**Crystals of three elements: calculated density of states near the Fermi level and mean nearest-neighbour distance**

Collected here are the density of states near the Fermi level and mean nearest-neighbour distance of 18 crystals of three elements. None of the values is taken from experiment, since each was obtained in a PBE calculation with VASP.

```
crystal           DOS within 0.2 eV of the Fermi level (states/eV per atom)  mean nearest-neighbour distance (Å)
LaCo2B2 (I4/mmm)                                                       0.44                                2.205
Zr2NbN3 (I4/mmm)                                                       0.40                                2.236
CuAg2Bi (Pmm2)                                                         0.38                                2.853
SiGe4C3 (P3m1)                                                         0.17                                1.926
Cu2BiCl (R3m)                                                          0.22                                2.391
TiAl2Rh (P4/mmm)                                                       0.76                                2.765
Y3ScCu4 (Im-3m)                                                        0.67                                2.971
Pt2SiGe (P2_1/m)                                                       0.26                                2.459
NiAg2Ru (P4/mmm)                                                       1.14                                2.707
VPtSi (P-62m)                                                          0.55                                2.450
Co2NiRu3 (P-3m1)                                                       1.37                                2.441
Ag6TeC (P-6m2)                                                         0.27                                2.487
NdFeSi (P4/nmm)                                                        1.69                                2.539
GeSn2Pb3 (Cm)                                                          0.22                                2.813
Sc2Ge2B (I4/mmm)                                                       0.57                                2.253
MnCuTe2 (P-3m1)                                                        0.46                                2.810
TiTaRu2 (P-6m2)                                                        0.98                                2.648
Pt3SiGe (Cmcm)                                                         0.35                                2.514
```

Sorting the crystals by density of states near the Fermi level does not bring their mean nearest-neighbour distance into any recognizable order. Within the table, Y3ScCu4 has the largest mean nearest-neighbour distance, at 2.971 Å, while SiGe4C3 has the smallest, at 1.926 Å.